**Crystals that contain aluminium: band gap, mean nearest-neighbour distance and maximum zone-centre phonon frequency without LO shift**

This table covers 8 crystals that contain aluminium. For each crystal it gives band gap, mean nearest-neighbour distance and maximum zone-centre phonon frequency without LO shift. The values come from HSEsol calculations run in the unnamed plane-wave code.

```
crystal      structure  band gap (eV)  mean nearest-neighbour distance (Å)  max. phonon at Γ, no LO shift (cm⁻¹)
AlCuO2        P6_3/mmc            3.6                                1.855                                 886.7
LiAl2AgS4          I-4            3.9                                2.305                                 450.6
LiAl2AgSe4         I-4            3.1                                2.432                                 376.3
V2Al            I4/mmm            0.0                                2.529                                 362.8
Al3Pt       Cu3Au type            0.0                                2.748                                 356.0
LiAl2AgTe4         I-4            2.8                                2.643                                 337.5
AlRu         CsCl type            0.0                                2.559                                 325.7
AlNi         CsCl type            0.0                                2.464                                 300.6
```

As a rule, the maximum zone-centre phonon frequency without LO shift is higher in crystals whose band gap is larger. LiAl2AgTe4 and V2Al are an example of an exception. Although the band gap of LiAl2AgTe4 is larger, at 2.8 eV against 0.0 eV, its maximum zone-centre phonon frequency without LO shift is lower, at 337.5 cm⁻¹ against 362.8 cm⁻¹. Going down the group in the series LiAl2AgS4 3.9 eV, LiAl2AgSe4 3.1 eV, LiAl2AgTe4 2.8 eV, the band gap decreases at every step.